Here we list maximum shift of a host atom, defect formation energy and gap between filled and empty levels for 11 oxygen interstitials in crystals that contain nitrogen. The calculations used PBEsol and were run in Quantum ESPRESSO 7.5.

```
crystal,crystal structure,defect,max. shift of a host atom (Å),defect formation energy (eV),gap between filled and empty levels (eV)
Al2PN,R3m,"O interstitial, −1.5% biaxial strain in the (0001) plane, cell of 29 atoms",0.7,-2.2,0.0
Zr4Ru2N,Fd-3m,"O interstitial, cell of 29 atoms",0.0,-4.7,0.0
GaInN2,P3m1,"O interstitial, cell of 37 atoms",0.6,0.4,0.4
Ga2InN3,P-3m1,"O interstitial, cell of 25 atoms",0.7,1.0,0.7
Sc5AlInN7,Cm,"O interstitial, cell of 29 atoms",0.5,0.0,0.9
Hf3N4,I-43d,"O interstitial, cell of 29 atoms",0.5,1.2,1.2
Ge3N4,P6_3/m,"O interstitial, cell of 29 atoms",0.4,1.0,1.8
Al2B4PN5,C222,"O interstitial, cell of 25 atoms",0.7,0.5,2.1
Al3Ga2BN6,P31m,"O interstitial, cell of 37 atoms",0.5,1.3,2.8
Si3Ge3N8,P-6,"O interstitial, cell of 29 atoms",0.2,1.1,3.0
Si3N4,I-43d,"O interstitial, cell of 29 atoms",0.5,1.9,3.2
```

Mean gap between filled and empty levels: 0.7 eV for the 3 crystals that contain indium, 1.8 eV for the others. Crystals with a larger gap between filled and empty levels mostly have a higher defect formation energy as well. There are exceptions. The trend does not hold for the O interstitial in Al2B4PN5 and the O interstitial in Hf3N4. Gap between filled and empty levels: 2.1 eV for the O interstitial in Al2B4PN5, 1.2 eV for the O interstitial in Hf3N4. Defect formation energy: 0.5 eV for the O interstitial in Al2B4PN5, 1.2 eV for the O interstitial in Hf3N4. So the O interstitial in Al2B4PN5 has the larger gap between filled and empty levels, but its defect formation energy is lower. The defects are neutral. Their energies are for atoms exchanged with the pure elements.